# Results for crystals that contain manganese: density of states near the Fermi level, Fermi velocity and net spin moment per atom

Listed here are density of states near the Fermi level, Fermi velocity and net spin moment per atom for 18 crystals that contain manganese. The values were obtained from calculations with PBE in Quantum ESPRESSO. The calculations were performed on structures relaxed in advance with PBEsol. The mean atomic mass was obtained from the formula, not from the calculations.

| crystal | DOS within 0.2 eV of the Fermi level (states/eV per atom) | mean Fermi velocity (×10⁵ m/s) | net moment per atom (μB) | mean atomic mass (u) |
|---|---|---|---|---|
| MnBi (NiAs type) | 0.489 | 5.4 | 1.70 | 131.96 |
| MnO (P4_2/mmc) | 0.494 | 2.8 | 1.63 | 35.47 |
| MnNiTe2 (P-3m1) | 0.562 | 4.5 | 0.82 | 92.21 |
| MnNiAuGe (F-43m) | 0.569 | 4.9 | 1.02 | 95.81 |
| MnNiPtGe (F-43m) | 0.582 | 4.8 | 1.00 | 95.34 |
| Mn2NCl (P-4m2) | 0.654 | 2.3 | 1.28 | 39.83 |
| Mn2ZnNi (P4/mmm) | 0.676 | 3.2 | 1.81 | 58.49 |
| MnAs (NiAs type) | 0.678 | 3.5 | 1.30 | 64.93 |
| MnFeNiPt (P4mm) | 0.710 | 3.8 | 1.83 | 91.14 |
| Mn2PCl (P3m1) | 0.723 | 1.6 | 1.54 | 44.08 |
| MnHg (CsCl type) | 0.845 | 4.1 | 1.90 | 127.76 |
| MnCoNiGe (F-43m) | 0.901 | 3.0 | 1.17 | 61.30 |
| MnFePt2 (Pmmm) | 0.925 | 3.4 | 1.79 | 125.24 |
| Mn2FeNi (P4/mmm) | 0.943 | 2.4 | 1.87 | 56.10 |
| MnFe2Co (Immm) | 0.971 | 2.8 | 1.99 | 56.39 |
| NbMn (Cmmm) | 1.094 | 3.9 | 0.29 | 73.92 |
| MnCoNi2 (P3m1) | 1.417 | 2.5 | 0.45 | 57.81 |
| MnFePdPt (P4mm) | 1.678 | 2.0 | 1.03 | 103.07 |

The net spin moment per atom is largest for MnFe2Co and smallest for NbMn, with values of 1.99 μB and 0.29 μB respectively. No clear relation between the net spin moment per atom and the Fermi velocity is seen in this table.